**Sulfur vacancies in crystals that contain sulfur: outward shift of the neighbours and maximum shift of a host atom**

What follows are calculated outward shift of the neighbours and maximum shift of a host atom for 8 sulfur vacancies in crystals that contain sulfur. I did the calculations in UPET 0.3.1 at the PET-OMAD-S+D3(BJ) level.

| crystal | crystal structure | defect | mean outward shift of neighbours (Å) | max. shift of a host atom (Å) |
|---|---|---|---|---|
| GeSnSeS3 | C2/m | S vacancy (next to 2 Ge and 1 Sn), cell of 23 atoms | 0.09 | 0.70 |
| W2SeS3 | P3m1 | S vacancy (site 3 of 3), cell of 23 atoms | -0.02 | 0.04 |
| WS2 | P6_3/mmc | S vacancy, cell of 23 atoms | -0.03 | 0.04 |
| MgCdHgS3 | P3m1 | S vacancy (next to 1 Cd and 3 Mg), cell of 23 atoms | -0.26 | 0.82 |
| Zn3SeS2 | Cm | S vacancy (site 1 of 2), +1.2% biaxial strain in the (11-20) plane, cell of 23 atoms | -0.18 | 0.66 |
| WMoS4 | P-6m2 | S vacancy (next to 3 W), cell of 23 atoms | -0.02 | 0.04 |
| WMoSeS3 | P3m1 | S vacancy (site 2 of 3), cell of 23 atoms | -0.01 | 0.03 |
| W3MoSe2S6 | Cm | S vacancy (site 5 of 6), cell of 35 atoms | 0.00 | 0.08 |

As far as I can tell, knowing the maximum shift of a host atom of a crystal in this set tells you little about its outward shift of the neighbours. Of all the crystals here, the S vacancy in MgCdHgS3 has the largest maximum shift of a host atom, 0.82 Å, and the S vacancy in WMoSeS3 the smallest maximum shift of a host atom, 0.03 Å.